Calculated formation energy and shear modulus of crystals that contain chromium

For 9 crystals that contain chromium, we calculated the formation energy and shear modulus using MACE-MPA-0 as implemented in MACE, and the results are collected here.

<table>
<tr><th>crystal</th><th>structure</th><th>formation energy (eV/atom)</th><th>shear modulus (GPa)</th></tr>
<tr><td>TaCr</td><td>Cmmm</td><td>0.13</td><td>92</td></tr>
<tr><td>VCrNi8</td><td>P4/m</td><td>-0.10</td><td>93</td></tr>
<tr><td>CrAl2B6</td><td>R-3m</td><td>-0.14</td><td>110</td></tr>
<tr><td>CrFeNi3Pt3</td><td>P-4m2</td><td>-0.18</td><td>92</td></tr>
<tr><td>Cr6SiAs</td><td>Pm-3</td><td>-0.21</td><td>123</td></tr>
<tr><td>Cr6IrRuN2</td><td>P4/mmm</td><td>-0.26</td><td>109</td></tr>
<tr><td>NbCrMo2N4</td><td>P-6m2</td><td>-0.55</td><td>175</td></tr>
<tr><td>Ta5Cr2WN8</td><td>C2/m</td><td>-0.77</td><td>158</td></tr>
<tr><td>Ti2Cr2CN3</td><td>Cmm2</td><td>-0.98</td><td>123</td></tr>
</table>

The 4 crystals that contain nitrogen have a mean shear modulus of 141 GPa, compared with 102 GPa for the rest. Crystals with a higher shear modulus tend to have a lower formation energy. NbCrMo2N4 and Ti2Cr2CN3 go against this trend: NbCrMo2N4 has the higher shear modulus of the two (175 GPa against 123 GPa), yet its formation energy is higher (-0.55 eV/atom against -0.98 eV/atom).